## Density of states near the Fermi level, mean nearest-neighbour distance, formation energy and density of crystals that contain cadmium

This table holds density of states near the Fermi level, mean nearest-neighbour distance, formation energy and density for 13 crystals that contain cadmium, all calculated in VASP at the PBEsol level.

```
crystal,DOS within 0.2 eV of the Fermi level (states/eV per atom),mean nearest-neighbour distance (Å),formation energy (eV/atom),density (g/cm³)
NaCd4As3 (R-3m),0.04,2.731,-0.170,6.1
Cd4PbS5 (I4/mmm),0.08,2.680,-0.508,6.5
Cd2TeS (R-3m),0.25,2.808,-0.352,6.8
CdAu3 (Fm-3m),0.27,2.840,-0.096,16.6
CdAu (Pnma),0.28,2.891,-0.176,14.1
Ga2Cd3Pt3 (Pmm2),0.33,2.732,-0.200,13.1
Li4CdRh2Pb (R3m),0.35,2.676,-0.239,7.4
Li2CdAg (F-43m),0.36,2.799,-0.233,5.8
GaCd3C (Pm-3m),0.37,2.479,0.782,7.2
AlCd (CsCl type),0.42,2.953,0.233,5.8
Mg2CdCu3As4 (P-42m),0.45,2.496,-0.051,5.4
CdHgSb (half-Heusler),0.54,2.962,0.142,9.0
CdCoSi2As2 (R3m),0.55,2.448,0.072,6.0
```

Density of states near the Fermi level and formation energy tend to rise together: where density of states near the Fermi level is higher, formation energy is usually higher. Li4CdRh2Pb and NaCd4As3 break the pattern. Density of states near the Fermi level: 0.35 states/eV per atom for Li4CdRh2Pb, 0.04 states/eV per atom for NaCd4As3. Formation energy: -0.239 eV/atom for Li4CdRh2Pb, -0.170 eV/atom for NaCd4As3, so the formation energy of Li4CdRh2Pb is lower. CdCoSi2As2 has the highest density of states near the Fermi level, 0.55 states/eV per atom. NaCd4As3 has the lowest, 0.04 states/eV per atom.